# Results for oxygen vacancies: maximum shift of a host atom and outward shift of the neighbours

Below are the maximum shift of a host atom and outward shift of the neighbours of 10 oxygen vacancies, all calculated with SevenNet-0 in SevenNet 0.13.0.

| crystal | crystal structure | defect | max. shift of a host atom (Å) | mean outward shift of neighbours (Å) |
|---|---|---|---|---|
| SiGeN2O | Cm | O vacancy (next to 2 Ge), cell of 29 atoms | 0.3 | −0.253 |
| SiGe2SnO8 | Cmm2 | O vacancy (next to 2 Ge and 1 Sn), cell of 23 atoms | 0.3 | −0.105 |
| HfO2 | P4_2/nmc | O vacancy, +2.25% biaxial strain in the (001) plane, cell of 23 atoms | 0.1 | −0.039 |
| SrCuO2 | Cmcm | O vacancy (6-fold site), cell of 31 atoms | 0.2 | 0.023 |
| IrRu3O8 | C2/m | O vacancy (site 3 of 3), cell of 23 atoms | 0.1 | 0.033 |
| BaZrO3 | P4/mmm | O vacancy (site 2 of 2), +1.5% biaxial strain in the (001) plane, cell of 29 atoms | 0.1 | 0.044 |
| ZrO2 | P2_1/c | O vacancy (3-fold site), cell of 23 atoms | 0.1 | 0.052 |
| MnSnO4 | P2/m | O vacancy (3-fold site), cell of 23 atoms | 0.3 | 0.071 |
| TaSbO5 | C2/m | O vacancy (next to 1 Sb and 2 Ta), cell of 27 atoms | 0.6 | 0.076 |
| La2O3 | P-3m1 | O vacancy (4-fold site), cell of 29 atoms | 0.2 | 0.105 |

Looking at outward shift of the neighbours, the O vacancy in La2O3 comes out highest at 0.105 Å and the O vacancy in SiGeN2O lowest at −0.253 Å. No clear link shows up between the maximum shift of a host atom and the outward shift of the neighbours in this set.